Table of computed minimum direct gap and mean nearest-neighbour distance for crystals of space group Cmmm that contain oxygen

Calculations with PBEsol in GPAW 26.7.0 provided the minimum direct gap and mean nearest-neighbour distance of the 12 crystals of space group Cmmm that contain oxygen collected in the following table.

| crystal | minimum direct gap (eV) | mean nearest-neighbour distance (Å) |
|---|---|---|
| LuNbO4 | 2.4 | 2.01 |
| HfSn2Pb3O9 | 2.6 | 2.17 |
| La2YTaO7 | 3.2 | 2.14 |
| TiPbO4 | 0.8 | 2.00 |
| SiTeO4 | 0.8 | 1.87 |
| ZrHf3O8 | 3.5 | 2.18 |
| Zr2HfSn3O9 | 1.6 | 2.15 |
| Hf2GeSnO8 | 1.9 | 1.98 |
| ZrSiO4 | 1.4 | 1.86 |
| LaTaO4 | 2.7 | 2.05 |
| Ti3SiO8 | 1.6 | 1.86 |
| ZrSnO4 | 2.2 | 2.07 |

With mean nearest-neighbour distances of 2.14 Å and 2.15 Å, La2YTaO7 and Zr2HfSn3O9 are nearly alike in this respect. Their minimum direct gaps, however, are 3.2 eV and 1.6 eV respectively. In general, the minimum direct gap tends to be larger where the mean nearest-neighbour distance is larger. One deviation concerns Zr2HfSn3O9 and LuNbO4. The mean nearest-neighbour distance is larger for Zr2HfSn3O9, at 2.15 Å against 2.01 Å, but the minimum direct gap of Zr2HfSn3O9, 1.6 eV, is smaller than that of LuNbO4, 2.4 eV. Computations of this nature leave open whether every one of these crystals can be produced, and a number of them remain theoretical.